Calculations with r2SCAN in VASP provided the distance to the site's neighbours, change in volume per atom, substitution energy and density of states near the Fermi level of 8 point defects in crystals that contain niobium, which are summarized in the table below.

<table>
<tr><th>crystal</th><th>crystal structure</th><th>defect</th><th>mean distance to neighbours (Å)</th><th>change in volume (%)</th><th>substitution energy (eV)</th><th>DOS within 0.4 eV of the Fermi level (states/eV per atom)</th></tr>
<tr><td>NbN</td><td>NiAs type</td><td>In-doped, cell of 36 atoms</td><td>2.316</td><td>1.154</td><td>4.9</td><td>0.26</td></tr>
<tr><td>Nb2PC</td><td>P6_3/mmc</td><td>As-doped, cell of 32 atoms</td><td>2.631</td><td>0.687</td><td>0.6</td><td>0.33</td></tr>
<tr><td>Hf2Ta2NbC5</td><td>C2/m</td><td>B-doped, cell of 30 atoms</td><td>2.276</td><td>0.574</td><td>0.2</td><td>0.27</td></tr>
<tr><td>NbIr</td><td>P4/mmm</td><td>Ta-doped, cell of 32 atoms</td><td>2.829</td><td>0.048</td><td>-0.1</td><td>0.79</td></tr>
<tr><td>NbRu3</td><td>Cu3Au type</td><td>Ta-doped, cell of 32 atoms</td><td>2.738</td><td>0.025</td><td>-0.2</td><td>1.06</td></tr>
<tr><td>SrNb2PbO6</td><td>P4/mmm</td><td>N-doped, cell of 30 atoms</td><td>2.037</td><td>-0.001</td><td>2.0</td><td>0.25</td></tr>
<tr><td>NbB2</td><td>P6/mmm</td><td>Mo-doped, cell of 24 atoms</td><td>2.431</td><td>-0.695</td><td>1.4</td><td>0.31</td></tr>
<tr><td>ZrNbC2</td><td>R-3m</td><td>W-doped, cell of 28 atoms</td><td>2.224</td><td>-0.735</td><td>1.5</td><td>0.29</td></tr>
</table>

The distance to the site's neighbours ranges from 2.037 Å for N-doped SrNb2PbO6 to 2.829 Å for Ta-doped NbIr. When the crystals are compared pairwise, the one with the larger distance to the site's neighbours mostly has the higher density of states near the Fermi level too. An exception is found in In-doped NbN and W-doped ZrNbC2. The distance to the site's neighbours is 2.316 Å for In-doped NbN and 2.224 Å for W-doped ZrNbC2, so In-doped NbN has the larger distance to the site's neighbours, while its density of states near the Fermi level, 0.26 states/eV per atom, is lower than that of W-doped ZrNbC2, 0.29 states/eV per atom. The defects are treated as neutral. Atoms added or removed are exchanged with the pure elements, and the energies are given on that basis.